The following values of formation energy and volume per atom were computed for 9 crystals that contain phosphorus. All calculations were performed with PBEsol in VASP.

```
crystal	structure	formation energy (eV/atom)	volume per atom (Å³)
TaNb3BiAsP2	Pm	-0.56	17.6
TaWMo3P5	P3m1	-0.75	14.4
In2BiP	P-4m2	0.01	31.1
In5AsP4	Cm	-0.20	25.9
Al5SbP2N2	R3m	-0.43	17.1
MnP4	P-1	-0.47	14.2
Rb3Lu2P3	R-3m	-0.41	39.7
MnCoP4	P2/m	-0.63	12.5
GaInSbP	Pmc2_1	-0.17	26.7
```

On the whole, a higher formation energy is accompanied by a larger volume per atom, though some exceptions occur. Exceptions do occur. For GaInSbP, a formation energy of -0.17 eV/atom is found together with a volume per atom of 26.7 Å³, and for Rb3Lu2P3, a formation energy of -0.41 eV/atom together with a volume per atom of 39.7 Å³. Thus GaInSbP has the higher formation energy, but its volume per atom is smaller. The table may be divided into the 3 crystals that contain indium and the others. The mean volume per atom is 27.9 Å³ in the first group and 19.2 Å³ in the second.